Table of defect formation energy and density of states near the Fermi level for carbon interstitials

For each of 10 carbon interstitials, the defect formation energy and density of states near the Fermi level were calculated with r2SCAN using GPAW and are given in the table below.

```
crystal   crystal structure                            defect  defect formation energy (eV)  DOS within 0.4 eV of the Fermi level (states/eV per atom)
RuB2                   Pmmn  C interstitial, cell of 25 atoms                           5.5                                                       0.25
Hf2NbCN2               P3m1  C interstitial, cell of 25 atoms                           4.1                                                       0.27
TiNbAlC               P-3m1  C interstitial, cell of 33 atoms                           1.5                                                       0.36
TaC               rock salt  C interstitial, cell of 33 atoms                           7.0                                                       0.27
NbMoC2                P-3m1  C interstitial, cell of 37 atoms                           1.8                                                       0.50
ZrTiH4                 C2/m  C interstitial, cell of 25 atoms                           1.6                                                       0.35
MoSiC2                 P3m1  C interstitial, cell of 33 atoms                           1.9                                                       0.32
TaW3Si8              P4/mmm  C interstitial, cell of 25 atoms                           4.1                                                       0.24
TaGe2                P6_222  C interstitial, cell of 28 atoms                           3.7                                                       0.29
TiH2               fluorite  C interstitial, cell of 49 atoms                           1.9                                                       0.44
```

Of all entries, the C interstitial in TaC has the highest defect formation energy (7.0 eV). The lowest belongs to the C interstitial in TiNbAlC (1.5 eV). Most crystals with a higher density of states near the Fermi level show a lower defect formation energy. Compare the C interstitial in TaC and the C interstitial in TaW3Si8. The density of states near the Fermi level is 0.27 states/eV per atom for the C interstitial in TaC and 0.24 states/eV per atom for the C interstitial in TaW3Si8, and the defect formation energy is 7.0 eV for the C interstitial in TaC and 4.1 eV for the C interstitial in TaW3Si8. The crystal with the higher density of states near the Fermi level thus has the higher defect formation energy, against the tendency. The C interstitial in NbMoC2 also runs against the tendency. Its density of states near the Fermi level is higher than that of the C interstitial in TiNbAlC (0.50 states/eV per atom against 0.36 states/eV per atom), yet its defect formation energy is higher than that of the C interstitial in TiNbAlC (1.8 eV against 1.5 eV). For the 3 crystals that contain titanium, the mean defect formation energy is 1.7 eV, compared with 4.0 eV for the others. Each defect is neutral, and its energy is taken with respect to the pure elements as the source or sink of atoms.